On the electron affinity, ionisation energy and band gap of films with (10-10) faces that contain nitrogen

This section records the electron affinity, ionisation energy and band gap calculated for 8 films with (10-10) faces that contain nitrogen. All values came from PBE0@PBE calculations carried out in GPAW. The structures used here had previously been relaxed with PBEsol.

```
crystal	crystal structure	film	electron affinity (eV)	ionisation energy (eV)	band gap (eV)
GaIn3N4(10-10)	–	12 Å, Ga at the surface	4.99	6.462	1.5
InN(10-10)	–	12 Å, In at the surface	4.92	6.156	1.2
Ga2InN3(10-10)	–	8 Å, In at the surface	3.99	5.918	1.9
GaN(10-10)	wurtzite	8.3 Å	3.35	6.866	3.5
Ga2BN3(10-10)	–	8 Å, B at the surface	3.12	7.145	4.0
AlGa2N3(10-10)	–	8 Å, Al at the surface	2.97	6.709	3.7
AlN(10-10)	wurtzite	8.1 Å	2.41	6.956	4.5
BN(10-10)	–	9 Å, B at the surface	1.64	7.596	6.0
```

The largest band gap in the table was that of BN(10-10) (6.0 eV), and the smallest was that of InN(10-10) (1.2 eV). A smaller electron affinity was usually found in the crystals whose band gap was larger. This tendency did not hold for GaIn3N4(10-10) and InN(10-10). Although GaIn3N4(10-10) had the larger band gap (1.5 eV against 1.2 eV), its electron affinity of 4.99 eV was larger than the 4.92 eV of InN(10-10). A mean band gap of 1.5 eV was found for the 3 crystals that contain indium, against 4.3 eV for the rest.